# Band gap, effective electron mass and effective hole mass for a set of crystals of four elements: calculated values

The table below lists the band gap, effective electron mass and effective hole mass of 7 crystals of four elements, calculated with r2SCAN+rVV10 in VASP. The crystal structures used in these calculations had previously been relaxed with PBE+D3(BJ). The column for mean atomic mass is computed from the formula of each crystal and is independent of the method used.

```
crystal      structure  mean atomic mass (u)  band gap (eV)  electron mass (mₑ)  hole mass (mₑ)
Y2Bi2Te3Se3         Cm                   122            1.1               0.256           0.345
SrPbAsBr          Pmm2                   112            0.4               0.701           0.849
In3TeSeS            Cm                    97            0.7               0.135           0.235
PtSnSe2S2           Pm                    89            0.4               0.702           0.331
W2MoSe2S4           Cm                    83            0.9               0.591           0.666
TaNbV2Se10          Cm                    83            0.3               1.552           1.385
LiNbSb2O6         P4mm                    44            0.7               0.583           1.034
```

Crystals with a larger band gap tend to have a smaller effective electron mass, although the relation is not strict. Not every pair follows the trend, however. W2MoSe2S4 has a larger band gap than In3TeSeS, with 0.9 eV compared with 0.7 eV, but its effective electron mass of 0.591 mₑ is larger than the 0.135 mₑ of In3TeSeS.